In this table you will find 9 point defects in crystals that contain nitrogen. I computed their outward shift of the neighbours, maximum shift of a host atom and maximum gap near the Fermi level with PBEsol, running VASP.

| crystal | crystal structure | defect | mean outward shift of neighbours (Å) | max. shift of a host atom (Å) | max. gap near the Fermi level (eV) |
|---|---|---|---|---|---|
| ScAlN2 | P4/mmm | N vacancy (next to 4 Al and 2 Sc), cell of 31 atoms | 0.1 | 0.3 | 0.238 |
| AlIn5N6 | P3m1 | N vacancy (site 6 of 6), cell of 35 atoms | 0.2 | 0.2 | 0.283 |
| Sc5Al3N8 | Cmm2 | Sc vacancy (site 3 of 4), cell of 31 atoms | 0.1 | 0.1 | 0.940 |
| SiGe3Sn2N8 | Cm | N vacancy (site 6 of 6), cell of 27 atoms | 0.0 | 0.2 | 1.137 |
| Sc2GaIn2N5 | R3m | N vacancy (site 3 of 5), cell of 29 atoms | 0.0 | 0.1 | 1.253 |
| Si3Ge3N8 | R-3m | Ge vacancy (6-fold site), cell of 27 atoms | 0.1 | 0.1 | 1.667 |
| Si2GeN4 | Imma | Si-on-Ge antisite, cell of 28 atoms | -0.1 | 0.1 | 2.074 |
| BN | wurtzite | N vacancy, cell of 35 atoms | 0.0 | 0.1 | 3.438 |
| SiGeN2O | P2_1 | O vacancy, cell of 29 atoms | -0.3 | 0.4 | 3.595 |

If I compare two crystals from the table, the one with the larger maximum gap near the Fermi level more often than not has the smaller outward shift of the neighbours. Not every pair fits. For the Ge vacancy in Si3Ge3N8 and the N vacancy in SiGe3Sn2N8 the maximum gap near the Fermi level is 1.667 eV and 1.137 eV, the outward shift of the neighbours 0.1 Å and 0.0 Å, so the Ge vacancy in Si3Ge3N8 has the larger outward shift of the neighbours in spite of its larger maximum gap near the Fermi level. The mean maximum gap near the Fermi level is 0.487 eV for the 3 crystals that contain aluminium and 2.194 eV for all others.